# Calculated mean nearest-neighbour distance and band gap for crystals of space group Cmm2

We ran LDA calculations in GPAW for 13 crystals of space group Cmm2, and the table gives their mean nearest-neighbour distance and band gap.

| crystal | mean nearest-neighbour distance (Å) | band gap (eV) |
|---|---|---|
| WMo | 2.697 | 0.00 |
| ZnCd3Se2S2 | 2.410 | 0.78 |
| VCu3Se2S2 | 2.242 | 0.85 |
| ZnIn2Se2S2 | 2.384 | 0.95 |
| NbAg3Te2S2 | 2.455 | 1.01 |
| ZnGa2Se2S2 | 2.330 | 1.29 |
| TaCu3Se2S2 | 2.321 | 1.61 |
| TiGeSn2O8 | 1.931 | 1.86 |
| ZnAl2Se2S2 | 2.308 | 2.04 |
| ZrGeSn2O8 | 1.956 | 2.15 |
| HfSiGe2O8 | 1.843 | 2.40 |
| Zr2GeSnO8 | 1.966 | 2.59 |
| Hf2GeSnO8 | 1.965 | 2.59 |

In most pairs, the crystal with the larger mean nearest-neighbour distance has the smaller band gap. Compare ZnGa2Se2S2 with VCu3Se2S2. With 2.330 Å, ZnGa2Se2S2 has a larger mean nearest-neighbour distance than VCu3Se2S2 (2.242 Å), and still its band gap of 1.29 eV is larger than that of VCu3Se2S2, which is 0.85 eV. The band gap drops steadily along ZnAl2Se2S2 2.04 eV, ZnGa2Se2S2 1.29 eV, ZnIn2Se2S2 0.95 eV, where a single element is replaced by the next one down its group.